Films that contain aluminium, calculated electron affinity, band gap and ionisation energy

Calculations with HSE06 in VASP 6.6.1 gave electron affinity, band gap and ionisation energy for 9 films that contain aluminium, as tabulated below. Before the calculations, each structure was relaxed with PBEsol.

```
crystal,crystal structure,film,electron affinity (eV),band gap (eV),ionisation energy (eV)
YAlN2(11-20),R-3m,8.0 Å,1.81,1.9,3.7
Al3GaO6(0001),–,"9 Å, Ga at the surface",1.94,5.6,7.5
AlN(110),zinc blende,9.3 Å,2.70,3.9,6.6
LiAlS2(11-20),R3m,11.3 Å,3.41,3.2,6.6
Al4SbAs2P(010),Cm,4.1 Å,3.51,2.5,6.0
Al5SbAs4(11-20),R3m,4.1 Å,3.52,2.5,6.0
AlGa4P5(11-20),R3m,7.7 Å,3.96,1.9,5.9
AlBP2(11-20),R3m,7.0 Å,4.34,1.5,5.8
AlIn4Sb3As2(010),Cm,6.7 Å,4.40,0.8,5.2
```

In most pairs of crystals, the one with the larger band gap also has the higher ionisation energy. YAlN2(11-20) and AlBP2(11-20) run against this tendency. YAlN2(11-20) has the larger band gap, 1.9 eV against 1.5 eV, yet its ionisation energy is lower: 3.7 eV against 5.8 eV. Band gap is largest for Al3GaO6(0001) (5.6 eV) and smallest for AlIn4Sb3As2(010) (0.8 eV).